Using VASP 6.6.1, I obtained the net spin moment per atom and degree of spin polarisation near the Fermi level of 9 crystals that contain ruthenium at the PBE level. These calculated values are listed in the table. The mean atomic mass is given for reference and comes from the chemical formula, not from any calculation.

| crystal | structure | net moment per atom (μB) | mean atomic mass (u) | degree of spin polarisation (%) |
|---|---|---|---|---|
| PdRuGe | P4/nmm | 0.172 | 93.4 | 3.24 |
| GaRu3 | P6_3/mmc | 0.186 | 93.2 | 15.21 |
| MnCoRu2 | Imm2 | 1.135 | 79.0 | 3.13 |
| Co2Ru | CdI2 type | 0.994 | 73.0 | 27.19 |
| Co3RuN | C2 | 0.746 | 58.4 | 52.43 |
| Sr2HfRuO6 | I4/m | 0.200 | 55.1 | 98.67 |
| La2AlRuO6 | I4/m | 0.100 | 50.2 | 92.10 |
| Rb2RuF6 | P-3m1 | 0.222 | 42.9 | 100.00 |
| Na2CoRuO4 | C2/m | 0.601 | 33.7 | 71.47 |

The degree of spin polarisation near the Fermi level ranges from 3.13 % for MnCoRu2 to 100.00 % for Rb2RuF6. On the whole, the degree of spin polarisation near the Fermi level falls as the mean atomic mass rises: where the mean atomic mass is higher, the degree of spin polarisation near the Fermi level is mostly lower. I find a departure from this tendency in Sr2HfRuO6 and Na2CoRuO4. The mean atomic mass is 55.1 u for Sr2HfRuO6 and 33.7 u for Na2CoRuO4, so it is higher for Sr2HfRuO6, yet the degree of spin polarisation near the Fermi level of Sr2HfRuO6, 98.67 %, is higher than the 71.47 % of Na2CoRuO4. I find a mean degree of spin polarisation near the Fermi level of 87.41 % for the 3 crystals that contain oxygen, and of 33.53 % for the rest.